## Summary of density, Debye temperature and longitudinal speed of sound in crystals of three elements

Using SevenNet with SevenNet-l3i5+D3(BJ), we computed the density, Debye temperature and longitudinal speed of sound of 18 crystals of three elements. The table summarizes the results. Unlike the other columns, the mean atomic mass follows directly from the formula.

| crystal | structure | density (g/cm³) | mean atomic mass (u) | elastic Debye temperature (K) | longitudinal speed of sound (km/s) |
|---|---|---|---|---|---|
| AlIn3Sb4 | Cm | 5.3 | 107.31 | 161.4 | 3.38 |
| CaMg2Bi2 | P-3m1 | 5.7 | 101.33 | 175.0 | 3.22 |
| NbRhGe | half-Heusler | 8.5 | 89.48 | 257.3 | 5.14 |
| Cs3RbO2 | R-3m | 4.2 | 86.03 | 105.8 | 2.17 |
| ZnHgS2 | P3m1 | 6.1 | 82.52 | 205.7 | 3.80 |
| Ga2AsP | P-4m2 | 4.8 | 61.34 | 322.3 | 4.97 |
| AgGaS2 | I-42d | 4.7 | 60.43 | 210.6 | 4.28 |
| GaIn3N4 | P-43m | 6.7 | 58.78 | 394.4 | 5.69 |
| YInN2 | C2/m | 7.1 | 57.94 | 480.0 | 6.21 |
| MgCd4O5 | R3m | 5.8 | 55.39 | 242.7 | 4.73 |
| AlAgS2 | I-42d | 4.0 | 49.74 | 228.9 | 4.78 |
| YGaO3 | R32 | 5.6 | 41.33 | 481.2 | 6.61 |
| Na2SnO2 | P2_12_12_1 | 4.0 | 39.34 | 311.4 | 4.02 |
| MgZn3F8 | Immm | 4.4 | 31.04 | 420.2 | 5.84 |
| Ga2SiO5 | Pnnm | 4.3 | 30.94 | 562.8 | 7.04 |
| MgZnF4 | I4_1md | 4.0 | 27.61 | 473.4 | 6.22 |
| TiSiO4 | Cmmm | 4.2 | 23.32 | 897.3 | 9.91 |
| SiCO4 | C222_1 | 2.8 | 17.35 | 683.1 | 6.75 |

Crystals with a higher longitudinal speed of sound tend to have a higher Debye temperature as well. Compare AlAgS2 and Na2SnO2: AlAgS2 has the higher longitudinal speed of sound, 4.78 km/s against 4.02 km/s, yet its Debye temperature of 228.9 K is lower than the 311.4 K found for Na2SnO2.